Table of volume per atom, density and Fermi velocity for crystals that contain indium

The table lists the volume per atom, density and Fermi velocity of 9 crystals that contain indium. All values were calculated with vdW-DF-cx in SIESTA.

| crystal | structure | volume per atom (Å³) | density (g/cm³) | mean Fermi velocity (×10⁵ m/s) |
|---|---|---|---|---|
| InCu2Ag | P3m1 | 15.98 | 9.086 | 9.521 |
| InNi2Sb | P-6m2 | 17.00 | 8.645 | 6.219 |
| Li2InPt | F-43m | 16.13 | 8.336 | 8.728 |
| In2Pb | antifluorite | 32.75 | 7.383 | 6.832 |
| ScIn3 | Cu3Au type | 22.48 | 7.190 | 6.513 |
| TiIn | CsCl type | 18.95 | 7.129 | 2.314 |
| GaInSb2 | R-3m | 26.18 | 6.787 | 8.738 |
| BaIn | CsCl type | 37.18 | 5.630 | 5.221 |
| In2PN | P-6m2 | 24.22 | 4.708 | 2.328 |

- The density is highest for InCu2Ag (9.086 g/cm³) and lowest for In2PN (4.708 g/cm³).
- The density and the volume per atom tend to move in opposite directions. A higher density mostly goes with a smaller volume per atom.
- The tendency does not hold for In2Pb and TiIn. The density of In2Pb is higher (7.383 g/cm³, against 7.129 g/cm³ for TiIn). Its volume per atom is larger (32.75 Å³, against 18.95 Å³).
- The atoms of In2Pb take more room than those of TiIn. They are also heavier, with a mean atomic mass of 145.6 u against 81.3 u. That makes In2Pb the denser of the two.